Calculated values: volumes per atom of crystals that contain sodium

Calculations with PBE in the unnamed plane-wave code supplied the volumes per atom of the 9 crystals that contain sodium shown in the table. Mean atomic masses in the table follow from the formulas and are not outputs of the calculations.

| crystal | volume per atom (Å³) | mean atomic mass (u) |
|---|---|---|
| NaB6 (R-3m) | 7.50 | 12.5 |
| NaTiB4 (P6/mmm) | 10.04 | 19.0 |
| NaH (rock salt) | 14.09 | 12.0 |
| NaF (Fdd2) | 15.04 | 21.0 |
| NaTa3O2 (P-6m2) | 21.07 | 99.6 |
| Na4F (Im-3m) | 25.60 | 22.2 |
| Na3B (P6/mmm) | 28.45 | 19.9 |
| Na4AgS3 (P4/mmm) | 31.07 | 37.0 |
| RbNa (P6/mmm) | 79.18 | 54.2 |

A higher mean atomic mass tends to go with a larger volume per atom, although not in every case. Take NaTa3O2 and Na3B. The mean atomic mass of NaTa3O2 is higher, 99.6 u against 19.9 u, but its volume per atom, 21.07 Å³, is smaller than that of Na3B, 28.45 Å³. The volume per atom ranges from 7.50 Å³ for NaB6 to 79.18 Å³ for RbNa. PBE generally yields slightly expanded volumes, and the densities it gives are accordingly somewhat underestimated.